We report the work function and mean nearest-neighbour distance of 18 films with (010) faces. The values were obtained from PBE calculations in Quantum ESPRESSO.

| crystal | crystal structure | film | work function (eV) | mean nearest-neighbour distance (Å) |
|---|---|---|---|---|
| TiTaAl4(010) | Amm2 | 3.9 Å | 4.16 | 2.7015 |
| NiPdGe2(010) | P2_1/m | 3.6 Å | 4.61 | 2.3788 |
| TiIrO4(010) | Cmmm | 9.8 Å | 5.84 | 1.9436 |
| ZrHfNi2(010) | – | 10 Å, Hf at the surface | 3.88 | 2.6385 |
| Ta5NbC6(010) | C2/m | 14.3 Å | 4.10 | 2.1872 |
| PtRu2(010) | Immm | 7.6 Å | 4.97 | 2.6208 |
| ZrTiSi4(010) | P2_1/m | 3.6 Å | 4.27 | 2.4529 |
| ZrCS(010) | C2/m | 7.2 Å | 3.87 | 1.9314 |
| WMoSi2As2(010) | – | 8 Å, As at the surface | 4.79 | 2.6365 |
| Te(010) | Pm-3m | 9.1 Å | 4.80 | 3.1373 |
| W3Mo2(010) | Fmmm | 9.0 Å | 4.77 | 2.6824 |
| ZrTi3N4(010) | C2/m | 7.7 Å | 2.93 | 2.0364 |
| CaSb2(010) | P2_1/m | 4.3 Å | 4.09 | 2.9638 |
| Mo2C(010) | Pbcn | 9.1 Å | 4.17 | 2.0786 |
| TaWO4(010) | Cmmm | 14.2 Å | 4.94 | 1.9849 |
| TaWMo2(010) | – | 9 Å, W at the surface | 4.59 | 2.7203 |
| NbW2(010) | Cmmm | 6.8 Å | 4.72 | 2.7371 |
| NbW2Mo2(010) | Cm | 4.5 Å | 4.42 | 2.5828 |

No consistent trend connects the mean nearest-neighbour distance with the work function in this table. For the 4 crystals that contain zirconium, the mean work function is 3.74 eV. The remaining crystals average 4.64 eV. The work function is largest for TiIrO4(010) and smallest for ZrTi3N4(010).